Using CP2K 2026.2 at the PBE+D4 level, I obtained the mean nearest-neighbour distance and density for 7 crystals of space group Amm2, as tabulated below. The mean atomic mass in the table is not a result of the calculations but follows directly from each formula.

```
crystal       mean nearest-neighbour distance (Å)  mean atomic mass (u)  density (g/cm³)
Ga2In4Sb3As3                               2.7631                  99.1            6.750
Cd4Cu7Ag                                   2.6048                  83.5            9.188
Al3BSb2As2                                 2.3730                  60.6            4.332
AlBAs2                                     2.0894                  46.9            3.860
Ga3PN2                                     2.0242                  44.7            5.195
AlBP2                                      1.9886                  24.9            2.255
AlBN2                                      1.5586                  16.5            2.456
```

In this set, the mean atomic mass and the mean nearest-neighbour distance rank the crystals identically. Along the series AlBN2 1.5586 Å, AlBP2 1.9886 Å, AlBAs2 2.0894 Å, the mean nearest-neighbour distance rises at every step.